# Calculated distance to the site's neighbours and change in volume per atom of point defects in crystals that contain copper

Below are distance to the site's neighbours and change in volume per atom for 8 point defects in crystals that contain copper, as obtained from calculations with PBE in GPAW 26.7.0.

```
crystal	crystal structure	defect	mean distance to neighbours (Å)	change in volume (%)
ZnCuS2	P-4m2	25% In	2.475	3.754
CoCu	P-3m1	8.33% Ag	2.602	2.305
NaCuSe	Cmme	12.5% Sb, +0.8% biaxial strain in the (110) plane	2.607	1.475
LaCu2Sn2	P4/nmm	12.5% Sb	2.621	-0.134
Al2CuIr	Pmmm	25% Si, −3% biaxial strain in the (100) plane	2.779	1.411
ZrCdCu2	Heusler	Zn-doped, cell of 32 atoms	2.806	0.461
Al5CuIr	P-6m2	3.33% Au	2.814	0.335
CuAu3	P4/mmm	Pd-doped, +1.5% biaxial strain in the (001) plane, cell of 32 atoms	2.846	-0.575
```

The change in volume per atom ranges from -0.575 % for Pd-doped CuAu3 to 3.754 % for ZnCuS2 with 25% In. A larger change in volume per atom mostly goes with a smaller distance to the site's neighbours in this table. Zn-doped ZrCdCu2 and LaCu2Sn2 with 12.5% Sb do not follow this tendency. Zn-doped ZrCdCu2 has the larger change in volume per atom (0.461 % against -0.134 %), but its distance to the site's neighbours is larger (2.806 Å against 2.621 Å).